## Comparing mean nearest-neighbour distance, density and band gap across crystals that contain tellurium

Below are 15 crystals that contain tellurium. Their mean nearest-neighbour distance, density and band gap come from calculations with r2SCAN, run in VASP. Unlike the other columns, the mean atomic mass was not computed. It is simply read off from the formula.

```
crystal             mean nearest-neighbour distance (Å)  density (g/cm³)  band gap (eV)  mean atomic mass (u)
Ge4Te3Se (Cm)                                      2.71             5.79          0.452                    94
Zn2Cd2TeS3 (P3m1)                                  2.43             4.87          0.797                    72
Pb2TeS (P4/nmm)                                    3.00             7.69          0.546                   144
Hg4Te3Se (P3m1)                                    2.79             7.69          0.000                   158
Pb4Te2SeS (P3m1)                                   2.97             6.31          1.133                   149
Hg2TeS (Cm)                                        2.64             7.61          0.000                   140
ZnSn2Pb3Te6 (P4mm)                                 3.02             7.19          0.000                   141
MgZn2CdTe4 (Cm)                                    2.69             5.14          1.767                    97
Al2TeSe4 (I4/m)                                    2.47             4.39          1.706                    71
InTlTe2 (I4/mcm)                                   3.03             6.99          0.919                   144
CdPtTeSe (P4/mmm)                                  2.79             9.58          0.000                   129
Mg4Te3S (P-4m2)                                    2.68             3.49          2.704                    64
GeTe2O6 (P2_1/c)                                   1.88             5.12          4.434                    47
CdCu2SiTe4 (I-4)                                   2.60             5.74          0.690                    97
HgPbTe2 (P4/mmm)                                   3.16             8.66          0.000                   166
```

For most crystals here, the mean nearest-neighbour distance and the mean atomic mass change in the same direction. A larger mean nearest-neighbour distance usually comes with a higher mean atomic mass. The tendency does not hold everywhere. Take ZnSn2Pb3Te6 and Hg4Te3Se. The mean nearest-neighbour distance of ZnSn2Pb3Te6 is 3.02 Å and that of Hg4Te3Se is 2.79 Å, so ZnSn2Pb3Te6 has the larger mean nearest-neighbour distance. Even so, the mean atomic mass of ZnSn2Pb3Te6 is lower than that of Hg4Te3Se, 141 u compared with 158 u.